Below are calculated minimum direct gaps for 9 crystals of four elements. The method throughout is r2SCAN, and the code is GPAW. The mean atomic mass is not a calculated result. It follows directly from the formula.

| crystal | structure | minimum direct gap (eV) | mean atomic mass (u) |
|---|---|---|---|
| Na5H7Se4O18 | P-1 | 4.3 | 21 |
| HfSi2CO8 | P3 | 5.4 | 31 |
| Sr3Ti2SnO9 | P4/mmm | 2.7 | 41 |
| Mg3Zn2Cd3O8 | Pmm2 | 1.7 | 42 |
| BaTi2SnO6 | P4/mmm | 1.8 | 45 |
| Zr2InAgO6 | I-42m | 1.7 | 50 |
| NaHf2BiO6 | P4/mmm | 3.1 | 68 |
| Ge7Te3Se3S | Cm | 0.6 | 83 |
| Pb4Te2SeS | P3m1 | 1.2 | 149 |

The minimum direct gap ranges from 0.6 eV for Ge7Te3Se3S up to 5.4 eV for HfSi2CO8. If you sort by minimum direct gap, you will see the mean atomic mass fall as the minimum direct gap rises for most of the crystals, though not for every one. Take NaHf2BiO6 (minimum direct gap 3.1 eV, mean atomic mass 68 u) and Mg3Zn2Cd3O8 (minimum direct gap 1.7 eV, mean atomic mass 42 u). The first has the larger minimum direct gap, but its mean atomic mass is higher, which goes against the trend.